# Crystals of four elements compared by Debye temperature, density and shear modulus

We calculated the Debye temperature, density and shear modulus of 9 crystals of four elements with SevenNet-0, running the calculations in SevenNet. The table gathers the results.

```json
[
  {"crystal": "HfTi2NbO8 (Pmmm)", "elastic Debye temperature (K)": 546.9, "density (g/cm³)": 5.901, "shear modulus (GPa)": 81},
  {"crystal": "Ba3Ti2SnO9 (P-3m1)", "elastic Debye temperature (K)": 535.8, "density (g/cm³)": 6.256, "shear modulus (GPa)": 94},
  {"crystal": "SrHf2PbO6 (P4/mmm)", "elastic Debye temperature (K)": 433.2, "density (g/cm³)": 8.700, "shear modulus (GPa)": 87},
  {"crystal": "SiGeSn2N4 (Pma2)", "elastic Debye temperature (K)": 379.5, "density (g/cm³)": 5.930, "shear modulus (GPa)": 45},
  {"crystal": "MgZn6CdO8 (Cm)", "elastic Debye temperature (K)": 375.6, "density (g/cm³)": 5.283, "shear modulus (GPa)": 36},
  {"crystal": "TaNbSiC (R3m)", "elastic Debye temperature (K)": 366.6, "density (g/cm³)": 9.153, "shear modulus (GPa)": 64},
  {"crystal": "HfCo2PtSi4 (Pm)", "elastic Debye temperature (K)": 305.1, "density (g/cm³)": 8.990, "shear modulus (GPa)": 43},
  {"crystal": "IrRuSiGe (Pmn2_1)", "elastic Debye temperature (K)": 281.4, "density (g/cm³)": 11.140, "shear modulus (GPa)": 47},
  {"crystal": "AlGaInSb3 (P3m1)", "elastic Debye temperature (K)": 176.8, "density (g/cm³)": 4.957, "shear modulus (GPa)": 14}
]
```

As a rough rule, crystals with a higher shear modulus also tend to have a higher Debye temperature. IrRuSiGe and MgZn6CdO8 run against this tendency. IrRuSiGe has the higher shear modulus of the two (47 GPa and 36 GPa), while its Debye temperature is lower (281.4 K and 375.6 K). Scanning the Debye temperature column, you will find the largest value for HfTi2NbO8, at 546.9 K, and the smallest for AlGaInSb3, at 176.8 K.